The table below lists the lattice parameter c and Fermi velocity of 7 crystals of space group P4/nmm. All values were calculated with LDA in VASP 6.6.1.

```
crystal  c (Å)  mean Fermi velocity (×10⁵ m/s)
PtW      8.148                            5.85
ZrAg     6.467                            5.15
TiRh     6.009                            2.62
IrW      7.892                            5.24
ZrS      5.372                            5.23
AlAg     7.857                            8.86
TiCo     5.370                            2.76
```

The highest Fermi velocity in the table was found for AlAg (8.86 ×10⁵ m/s), the lowest for TiRh (2.62 ×10⁵ m/s). On the whole, the lattice parameter c increased with the Fermi velocity, so that crystals with a higher Fermi velocity mostly had a larger lattice parameter c.

This did not hold for ZrS and ZrAg. The Fermi velocity of ZrS, 5.23 ×10⁵ m/s, exceeded that of ZrAg, 5.15 ×10⁵ m/s, but the lattice parameter c of ZrS was smaller, at 5.372 Å against 6.467 Å. Although the Fermi velocity of ZrAg, 5.15 ×10⁵ m/s, was close to that of IrW, 5.24 ×10⁵ m/s, their lattice parameter c differed markedly, at 6.467 Å and 7.892 Å.